For 15 films with (110) faces, the surface energy and mean nearest-neighbour distance given here were obtained from PET-OMat-S calculations carried out with UPET 0.3.1.

| crystal | crystal structure | film | surface energy (J/m²) | mean nearest-neighbour distance (Å) |
|---|---|---|---|---|
| Mn(110) | fcc | 12.4 Å | 2.77 | 2.5010 |
| HgTe(110) | zinc blende | 4.7 Å | 0.07 | 2.7898 |
| MnFeNi2(110) | P4mm | 3.5 Å | 2.27 | 2.4087 |
| HfCo2Si(110) | P4/mmm | 7.9 Å | 1.37 | 2.4307 |
| Nb3ZnNi(110) | I4mm | 4.7 Å | 1.69 | 2.5669 |
| Si5Pb(110) | C2/m | 3.9 Å | 0.70 | 2.4045 |
| MnPtSb(110) | half-Heusler | 6.5 Å | 0.99 | 2.6265 |
| NaBi(110) | P4/mmm | 14.4 Å | 0.20 | 3.2970 |
| InN(110) | zinc blende | 14.3 Å | 1.31 | 2.1569 |
| MoSi2(110) | I4/mmm | 11.4 Å | 1.96 | 2.5558 |
| Fe2PdPt(110) | Pmmm | 4.3 Å | 1.64 | 2.5996 |
| FeRh(110) | CsCl type | 10.5 Å | 1.92 | 2.5625 |
| TiO2(110) | rutile | 9.7 Å | 0.71 | 1.9012 |
| WMo6(110) | C2/m | 8.7 Å | 2.99 | 2.6015 |
| FeNi(110) | P4/mmm | 8.7 Å | 2.48 | 2.4806 |

No evident connection between the surface energy and the mean nearest-neighbour distance emerges from these data. Among the entries, WMo6(110) has the highest surface energy at 2.99 J/m², while HgTe(110) has the lowest, at 0.07 J/m².